## Table of mean nearest-neighbour distance and density of states near the Fermi level for films with (100) faces

The table below lists the mean nearest-neighbour distance and density of states near the Fermi level of 7 films with (100) faces. All values were calculated with PBEsol in VASP.

| crystal | crystal structure | film | mean nearest-neighbour distance (Å) | DOS within 0.2 eV of the Fermi level (states/eV per atom) |
|---|---|---|---|---|
| SrAl4(100) | I4/mmm | 8.8 Å | 2.79 | 0.43 |
| RhRu5(100) | C2/m | 13.1 Å | 2.60 | 1.23 |
| LaTiSi2(100) | Pmn2_1 | 9.3 Å | 2.59 | 0.76 |
| TiSi(100) | – | 13 Å, Si at the surface | 2.45 | 0.53 |
| CoPd(100) | – | 8 Å, Pd at the surface | 2.43 | 1.10 |
| CrP(100) | – | 8 Å, P at the surface | 2.28 | 0.97 |
| Si4C(100) | I-4m2 | 7.0 Å | 2.05 | 0.19 |

The mean nearest-neighbour distance is largest for SrAl4(100) (2.79 Å) and smallest for Si4C(100) (2.05 Å). No clear trend links the mean nearest-neighbour distance to the density of states near the Fermi level in this table.